Calculated values of the elastic constant C44, mean nearest-neighbour distance and Fermi velocity are presented for 8 crystals with the rock-salt structure. The calculations were carried out with GPAW at the r2SCAN level.

| crystal | C44 (GPa) | mean nearest-neighbour distance (Å) | mean Fermi velocity (×10⁵ m/s) |
|---|---|---|---|
| YS | 27.4 | 2.7602 | 9.03 |
| TaGe | 38.1 | 2.6164 | 6.21 |
| TaSi | 43.1 | 2.5681 | 6.93 |
| TaC | 192.9 | 2.2325 | 9.95 |
| LaSe | 17.7 | 3.0521 | 7.04 |
| GeSn | 12.8 | 2.8643 | 13.41 |
| VCl | 0.1 | 2.6751 | 3.93 |
| LuS | 25.8 | 2.6800 | 9.72 |

In broad terms, the mean nearest-neighbour distance tends to be smaller where the elastic constant C44 is higher. YS and VCl run counter to this tendency. The elastic constant C44 of YS (27.4 GPa) exceeds that of VCl (0.1 GPa), whereas the mean nearest-neighbour distance of YS (2.7602 Å) is larger than that of VCl (2.6751 Å). Of the crystals considered, TaC has the highest elastic constant C44, at 192.9 GPa, whereas VCl has the lowest, at 0.1 GPa.